For 8 crystals that contain gallium I calculated the band gap and volume per atom with PBEsol, using VASP 6.6.1, and collected the results below. No calculation is behind the mean atomic mass. It is read off the formula.

| crystal | structure | mean atomic mass (u) | band gap (eV) | volume per atom (Å³) |
|---|---|---|---|---|
| La2AlGaO6 | P4/mbm | 47 | 3.466 | 11.21 |
| Ga3In5P8 | C2 | 64 | 0.273 | 22.42 |
| Al4GaP7N12 | P3m1 | 23 | 0.000 | 10.78 |
| Ga7P5N2 | R3m | 48 | 0.000 | 17.50 |
| GaIn4Sb4As | R-3m | 109 | 0.000 | 25.62 |
| Ga3B2P4N | R3m | 37 | 0.000 | 14.85 |
| Ga2TeSe | Ima2 | 87 | 0.000 | 24.32 |
| GaSb | Pa-3 | 96 | 0.000 | 26.00 |

Of all the crystals here, Al4GaP7N12 has the smallest volume per atom, 10.78 Å³, and GaSb the largest, 26.00 Å³. There is a rough trend. A larger volume per atom usually comes with a higher mean atomic mass. Ga3B2P4N and La2AlGaO6 go against this. Ga3B2P4N has the larger volume per atom of the two (14.85 Å³ against 11.21 Å³), yet its mean atomic mass is lower: 37 u against 47 u. For the 3 crystals that contain nitrogen, the volume per atom averages 14.38 Å³. The others average 21.91 Å³.